Calculations with SevenNet 0.13.0 at the SevenNet-0+D3(BJ) level furnish the distance to the site's neighbours and change in volume per atom of the 10 point defects in crystals that contain cadmium collected in the following table.

<table>
<tr><th>crystal</th><th>crystal structure</th><th>defect</th><th>mean distance to neighbours (Å)</th><th>change in volume (%)</th></tr>
<tr><td>In2CdSnO6</td><td>P-3m1</td><td>12.5% Hg</td><td>2.35</td><td>1.1</td></tr>
<tr><td>CdCl2</td><td>R-3m</td><td>8.33% Sb</td><td>2.71</td><td>0.9</td></tr>
<tr><td>CdSb2O6</td><td>P-31m</td><td>Sn-doped, cell of 27 atoms</td><td>2.08</td><td>0.5</td></tr>
<tr><td>Ga2Cd3SnO8</td><td>Cm</td><td>6.25% N</td><td>2.10</td><td>0.4</td></tr>
<tr><td>Cd6Se5S</td><td>Cm</td><td>10% Cl</td><td>2.77</td><td>0.1</td></tr>
<tr><td>In2CdSe4</td><td>Aem2</td><td>12.5% Sn</td><td>2.62</td><td>0.0</td></tr>
<tr><td>Mg6ZnCdO8</td><td>P4/mmm</td><td>N-doped, cell of 32 atoms</td><td>2.14</td><td>0.0</td></tr>
<tr><td>ZnCd3Se4</td><td>P-43m</td><td>V-doped, cell of 32 atoms</td><td>2.41</td><td>-0.2</td></tr>
<tr><td>ZnCd2Se2S</td><td>Cm</td><td>16.7% Cu</td><td>2.40</td><td>-0.6</td></tr>
<tr><td>CdSbO3</td><td>R3</td><td>Ga-doped, cell of 40 atoms</td><td>2.09</td><td>-3.0</td></tr>
</table>

The change in volume per atom is largest for In2CdSnO6 with 12.5% Hg, with 1.1 %, and smallest for Ga-doped CdSbO3, with -3.0 %. One looks in vain here for a systematic link between the change in volume per atom and the distance to the site's neighbours.